### Point defects in crystals that contain selenium: maximum gap near the Fermi level and defect formation energy

I calculated the maximum gap near the Fermi level and defect formation energy of 12 point defects in crystals that contain selenium with r2SCAN+D3(BJ), running GPAW 26.7.0, and set out the values in the table below.

```
crystal     crystal structure                                                     defect  max. gap near the Fermi level (eV)  defect formation energy (eV)
ZrSeS                    P3m1                           F interstitial, cell of 28 atoms                                1.08                          -1.8
As2Se3                   C2/m                 Se vacancy (site 2 of 3), cell of 29 atoms                                0.66                           0.9
WMoSe4                  P-6m2                         Se-on-W antisite, cell of 24 atoms                                0.36                           5.2
GaInSe2                  P3m1                 Se vacancy (site 1 of 6), cell of 35 atoms                                0.46                           3.6
W2TeSe2S                 P3m1  Se-on-W antisite (next to 3 S and 3 Se), cell of 24 atoms                                0.39                           5.1
ZrHf2Se2S4               C2/m                        Se-on-Hf antisite, cell of 27 atoms                                1.27                           6.0
W2SeS3                   P3m1                           H interstitial, cell of 25 atoms                                0.71                           1.5
Mo4Se3S5                   Cm          Se-on-Mo antisite (site 1 of 4), cell of 24 atoms                                0.43                           6.2
ZrHf3Se3S5                 Pm                 Se vacancy (site 3 of 3), cell of 35 atoms                                1.17                           3.7
ZrSe2               CdI2 type                          Cu interstitial, cell of 28 atoms                                0.61                           0.4
Mo2TeSe3                 P3m1                               Te vacancy, cell of 23 atoms                                0.34                           2.3
HfSeS                  P2_1/m                         Se-on-S antisite, cell of 24 atoms                                0.98                           0.5
```

The largest maximum gap near the Fermi level in the table belongs to the Se-on-Hf antisite in ZrHf2Se2S4 and the smallest to the Te vacancy in Mo2TeSe3. Between defect formation energy and maximum gap near the Fermi level the table shows no evident connection. Averaged over the 3 crystals that contain hafnium, the maximum gap near the Fermi level is 1.14 eV. For the remaining crystals the mean is 0.56 eV.